Crystals with the Heusler structure: maximum zone-centre phonon frequency without LO shift, lattice parameter a and formation energy

For 12 crystals with the Heusler structure, the maximum zone-centre phonon frequency without LO shift, lattice parameter a and formation energy given here were computed with PET-MAD-S 1.6, using UPET.

```
crystal  max. phonon at Γ, no LO shift (cm⁻¹)  a (Å)  formation energy (eV/atom)
LiPd2Sn                                348.14  6.298                     -0.6511
LiAg2Pb                                227.35  6.793                     -0.0913
NbPtRu2                                157.24  6.220                     -0.1681
LiGaPd2                                405.30  6.008                     -0.7145
Ta2HgMo                                174.46  6.575                      0.3069
PaInRu2                                164.20  6.611                     -0.5499
TiNbRu2                                246.64  6.263                     -0.5559
ZnAg2Sn                                112.23  6.698                      0.1436
CuAu2Bi                                 74.45  6.798                      0.2351
Li2MgIn                                341.25  6.667                     -0.2724
Li2CdSn                                309.82  6.653                     -0.3313
InRu2W                                 202.88  6.288                      0.0765
```

The maximum zone-centre phonon frequency without LO shift and the formation energy largely move against each other, and a lower formation energy is found mostly among the crystals whose maximum zone-centre phonon frequency without LO shift is higher. Not every pair follows it, however. For LiAg2Pb the maximum zone-centre phonon frequency without LO shift is 227.35 cm⁻¹ and for PaInRu2 it is 164.20 cm⁻¹, so LiAg2Pb has the higher maximum zone-centre phonon frequency without LO shift, but its formation energy of -0.0913 eV/atom is higher than the -0.5499 eV/atom found for PaInRu2. The 5 crystals that contain lithium have a mean formation energy of -0.4121 eV/atom, while the remaining ones average -0.0731 eV/atom.